For 8 crystals that contain cadmium, the band gaps were calculated with PBE using GPAW 26.7.0 and are given below. The crystal structures were relaxed beforehand with PBEsol. Unlike the other columns, the mean atomic mass requires no calculation beyond the formula.

| crystal | band gap (eV) | mean atomic mass (u) |
|---|---|---|
| Al2Cd3HgPd2 (Pm) | 0.0 | 100.6 |
| Mg2ZnCdTe4 (Pm) | 1.3 | 92.1 |
| ZnCd3Se4 (P3m1) | 0.7 | 89.8 |
| Cd3HgSeS3 (Pm) | 0.5 | 89.1 |
| CdHgO2 (P4/mmm) | 0.0 | 86.2 |
| CdO (wurtzite) | 0.0 | 64.2 |
| Mg5Cd3S8 (P-4) | 2.5 | 44.7 |
| Mg2Zn3CdO6 (P3m1) | 0.5 | 37.8 |

Averaged over the 3 crystals that contain magnesium, the band gap is 1.4 eV, compared with 0.2 eV for the rest. In this table, the band gap and the mean atomic mass show no clear relation.